### Worked example: maximum gap near the Fermi level, outward shift of the neighbours and maximum shift of a host atom of point defects in crystals that contain titanium

The table holds calculated maximum gap near the Fermi level, outward shift of the neighbours and maximum shift of a host atom for 9 point defects in crystals that contain titanium. The method was r2SCAN, and the program was the unnamed code.

\begin{tabular}{lrrrrr}
\hline
crystal & crystal structure & defect & max. gap near the Fermi level (eV) & mean outward shift of neighbours (Å) & max. shift of a host atom (Å) \\
\hline
HfTi2VO8 & Pm & Ti vacancy (site 1 of 2), cell of 23 atoms & 0.560 & 0.192 & 0.43 \\
HfTiGe2O8 & Immm & O vacancy (next to 2 Ge and 1 Ti), cell of 35 atoms & 0.815 & 0.116 & 0.40 \\
SrTiO3 & I4/mcm & Sr-on-Ti antisite, cell of 40 atoms & 1.330 & 0.250 & 0.79 \\
TiGeO4 & Cmmm & O vacancy (next to 1 Ge and 2 Ti), cell of 23 atoms & 1.466 & -0.148 & 0.67 \\
Ba2TiSnO6 & Amm2 & O vacancy (next to 1 Sn and 1 Ti), cell of 39 atoms & 1.707 & -0.058 & 0.27 \\
PbTiO3 & P4mm & Pb-on-Ti antisite, cell of 30 atoms & 1.910 & 0.158 & 0.32 \\
Sr2TiO4 & Immm & Sr vacancy, −0.75\% biaxial strain in the (100) plane, cell of 34 atoms & 2.075 & 0.121 & 0.25 \\
ZrTi3O8 & Cmmm & Zr-on-Ti antisite (site 1 of 2), cell of 48 atoms & 2.481 & 0.103 & 0.13 \\
MgTiO3 & C2/m & O vacancy (4-fold site), cell of 29 atoms & 2.629 & 0.039 & 0.10 \\
\hline
\end{tabular}

Sort the crystals by maximum shift of a host atom. The maximum gap near the Fermi level then mostly falls. So a larger maximum shift of a host atom tends to mean a smaller maximum gap near the Fermi level. The Sr-on-Ti antisite in SrTiO3 has a larger maximum shift of a host atom than the Ti vacancy in HfTi2VO8 (0.79 Å against 0.43 Å). Yet its maximum gap near the Fermi level is larger: 1.330 eV against 0.560 eV.